# The density and volume per atom of crystals that contain tellurium

The following table gives calculated values for 11 crystals that contain tellurium: the density and volume per atom, obtained with PBE in VASP. The mean atomic mass is simply worked out from the formula, not obtained from the calculations.

```
crystal        structure  density (g/cm³)  mean atomic mass (u)  volume per atom (Å³)
HgTe               I-4m2             9.37                164.09                 29.08
Ba2Ho3Te            Fmmm             5.18                149.51                 47.93
CdHg2Te3              C2             7.29                149.40                 34.01
TiW3Te             Pm-3m            10.61                145.40                 22.75
Sn2Sb2Te            Fmm2             6.61                121.71                 30.60
NbTeI2            P4/mmm             4.50                118.58                 43.78
AsTe2               Pmmm             5.91                110.04                 30.93
SrTe         zinc blende             3.42                107.61                 52.18
Mg2Cd3Te5          I-4m2             4.79                102.38                 35.52
Si3Bi2TeSe2         P3m1             6.20                 98.47                 26.38
Cd2TeO          P6_3/mmc             6.98                 92.10                 21.90
```

On the whole, the volume per atom and the density move in opposite directions: where the volume per atom is larger, the density is mostly lower. An exception can be seen in CdHg2Te3 and Si3Bi2TeSe2. With a volume per atom of 34.01 Å³ against 26.38 Å³, CdHg2Te3 has the larger volume per atom, and still its density is higher: 7.29 g/cm³ against 6.20 g/cm³ for Si3Bi2TeSe2. Density is mean atomic mass over volume per atom. For CdHg2Te3 the volume per atom is larger than for Si3Bi2TeSe2, but its mean atomic mass of 149.40 u, against 98.47 u, is high enough to make CdHg2Te3 the denser crystal.